### Crystals that contain barium: computed minimum direct gaps

The table below lists the minimum direct gaps of 7 crystals that contain barium, calculated with vdW-DF3-opt2 in Quantum ESPRESSO. All structures were relaxed with HSE06 before these calculations were carried out. Unlike the other columns, the mean atomic mass is taken from the formula rather than from the calculations.

```
crystal             minimum direct gap (eV)  mean atomic mass (u)
Ba2ZrGeO6 (P4/mmm)                      2.1                 53.45
Ba2SrS3 (Immm)                          2.3                 76.41
Ba3ZrTi2O9 (P-3m1)                      2.4                 49.53
Ba3HfTi2O9 (P-3m1)                      2.4                 55.35
Ba2ZrSnO6 (P4/mmm)                      2.6                 58.06
Ba3Ti2SnO9 (P-3m1)                      2.7                 51.36
Ba2ZrHfO6 (P4/mmm)                      3.5                 64.04
```

Of all entries, Ba2ZrHfO6 has the largest minimum direct gap, at 3.5 eV, while Ba2ZrGeO6 has the smallest minimum direct gap, at 2.1 eV. When minimum direct gap is compared with mean atomic mass, no clear pattern is found for these crystals.